# Table of electron affinity, ionisation energy and minimum direct gap for films with (11-20) faces

The following table gives the electron affinity, ionisation energy and minimum direct gap for 10 films with (11-20) faces. The values are results of PBE calculations run in GPAW.

| crystal | crystal structure | film | electron affinity (eV) | ionisation energy (eV) | minimum direct gap (eV) |
|---|---|---|---|---|---|
| GaAuTeS(11-20) | R3m | 4.3 Å | 3.7 | 5.6 | 1.84 |
| La2AgIrSb2(11-20) | R3m | 7.1 Å | 3.2 | 3.6 | 0.52 |
| In2BiSb(11-20) | – | 7 Å, Bi at the surface | 4.2 | 4.4 | 0.28 |
| Sr2AgAuBi2(11-20) | P-6m2 | 4.9 Å | 3.2 | 3.8 | 0.68 |
| ZnCdSeS(11-20) | R3m | 4.1 Å | 3.7 | 6.0 | 2.25 |
| LiHF2(11-20) | R-3m | 4.6 Å | 0.8 | 8.0 | 7.18 |
| Al2AsP(11-20) | R3m | 13.9 Å | 4.5 | 5.5 | 1.29 |
| CaGaGeH(11-20) | P3m1 | 10.4 Å | 3.6 | 4.2 | 0.71 |
| MgSnAs2(11-20) | R3m | 8.6 Å | 4.5 | 5.1 | 0.56 |
| HgCdSe2(11-20) | P3m1 | 6.6 Å | 4.3 | 5.7 | 1.37 |

The largest minimum direct gap in the table belongs to LiHF2(11-20) (7.18 eV), whereas the smallest minimum direct gap is found for In2BiSb(11-20) (0.28 eV). In general, the ionisation energy is higher where the minimum direct gap is larger. The trend does not hold for all pairs. The minimum direct gap of Sr2AgAuBi2(11-20) is larger than that of In2BiSb(11-20) (0.68 eV against 0.28 eV), but its ionisation energy is lower (3.8 eV against 4.4 eV).